What follows is a table of in-plane Young's modulus, band gap, electron affinity and effective electron mass for 6 sheets that contain bromine, computed with PBEsol in VASP.

```
crystal	in-plane Young's modulus (N/m)	band gap (eV)	electron affinity (eV)	electron mass (mₑ)
AgSbBr4	10.99	1.305	4.58	0.4
NbS2Br2	47.36	1.570	3.98	0.9
NaSbBr4	14.33	1.965	4.72	0.5
LiSbBr4	18.93	1.995	4.56	0.4
PbBrF	49.21	2.958	4.11	0.4
CdBr2	25.20	3.303	3.89	0.4
```

Of all entries, NaSbBr4 shows the largest electron affinity, 4.72 eV, and CdBr2 the smallest, 3.89 eV. By and large, the electron affinity is smaller for crystals whose in-plane Young's modulus is higher. Not every crystal follows the trend. For PbBrF the in-plane Young's modulus is 49.21 N/m, higher than the 25.20 N/m of CdBr2, and still its electron affinity (4.11 eV) is larger than that of CdBr2 (3.89 eV). The 3 crystals that contain antimony have a mean electron affinity of 4.62 eV, the others one of 3.99 eV.